# Density, formation energy and mean nearest-neighbour distance calculated for crystals that contain silver

The density, formation energy and mean nearest-neighbour distance of 8 crystals that contain silver, calculated at the PET-OMat-S level with UPET 0.3.1, are listed in the table. The values of the mean atomic mass are derived from the composition alone and are not results of the calculations.

| crystal | structure | mean atomic mass (u) | density (g/cm³) | formation energy (eV/atom) | mean nearest-neighbour distance (Å) |
|---|---|---|---|---|---|
| K4AgCl5 | Immm | 44 | 2.443 | −1.7761 | 3.03 |
| Al3Ag | P4/mmm | 47 | 4.691 | −0.0208 | 2.84 |
| Cu4AgCl5 | Immm | 54 | 4.973 | −0.3863 | 2.49 |
| SrAg2 | Imma | 101 | 6.362 | −0.3119 | 3.01 |
| Al2AgPd | Heusler | 67 | 7.251 | −0.4441 | 2.71 |
| Co2Ag2SiGe3 | Pm | 72 | 7.716 | −0.0290 | 2.41 |
| Cu2AgSn | Amm2 | 88 | 9.025 | 0.0484 | 2.72 |
| AgAu2Pt3 | Amm2 | 181 | 18.115 | 0.0006 | 2.82 |

Crystals with a higher density tend to show a higher formation energy as well. One counterexample is found in Al2AgPd, whose density is higher than that of Al3Ag (7.251 g/cm³ against 4.691 g/cm³) while its formation energy is lower (−0.4441 eV/atom against −0.0208 eV/atom).